### Calculated volume per atom, lattice parameter c and maximum zone-centre phonon frequency without LO shift for crystals with the rutile structure

Here are calculated volume per atom, lattice parameter c and maximum zone-centre phonon frequency without LO shift for 8 crystals with the rutile structure. The calculations were done with MACE-MPA-0 in MACE.

| crystal | volume per atom (Å³) | c (Å) | max. phonon at Γ, no LO shift (cm⁻¹) |
|---|---|---|---|
| RuO2 | 10.97 | 3.11 | 571.67 |
| NiF2 | 11.33 | 3.06 | 468.87 |
| TaO2 | 11.95 | 2.90 | 604.10 |
| HfO2 | 12.74 | 3.22 | 748.84 |
| FeF2 | 12.95 | 3.34 | 396.56 |
| RuS2 | 17.49 | 3.68 | 379.60 |
| RuSe2 | 20.62 | 3.89 | 250.64 |
| SnS2 | 24.19 | 3.81 | 323.94 |

The highest maximum zone-centre phonon frequency without LO shift in the table belongs to HfO2 (748.84 cm⁻¹), the lowest to RuSe2 (250.64 cm⁻¹). I see a general tendency for a higher maximum zone-centre phonon frequency without LO shift to go with a smaller lattice parameter c.

HfO2 does not fit the trend. Compared with NiF2, its maximum zone-centre phonon frequency without LO shift is higher (748.84 cm⁻¹ against 468.87 cm⁻¹), while its lattice parameter c is larger (3.22 Å against 3.06 Å). In the series RuO2 571.67 cm⁻¹, RuS2 379.60 cm⁻¹, RuSe2 250.64 cm⁻¹, only one element changes, moving down its group, and the maximum zone-centre phonon frequency without LO shift goes down every time.